A table of crystals of space group P-3m1 with density of states near the Fermi level and formation energy

So we have 11 crystals of space group P-3m1. For each, the table shows the density of states near the Fermi level and formation energy, calculated with PBEsol. The code was GPAW.

| crystal | DOS within 0.2 eV of the Fermi level (states/eV per atom) | formation energy (eV/atom) |
|---|---|---|
| CaZn2Sb2 | 0.045 | -0.4364 |
| Cd3SeO2 | 0.137 | -0.7449 |
| In2AgAu2 | 0.261 | -0.1897 |
| In2Au3 | 0.267 | -0.1922 |
| Zr3CN2 | 0.298 | -1.6517 |
| In2Au2Pd | 0.370 | -0.2347 |
| Al2CuAg | 0.384 | 0.0078 |
| TaMoN2 | 0.387 | -0.8644 |
| NiCu5 | 0.437 | 0.0037 |
| NiPbS2 | 0.548 | -0.3201 |
| Ti2Co3Si4 | 0.696 | -0.4709 |

Sort by the density of states near the Fermi level and look at the formation energy. It jumps around. No clear relation.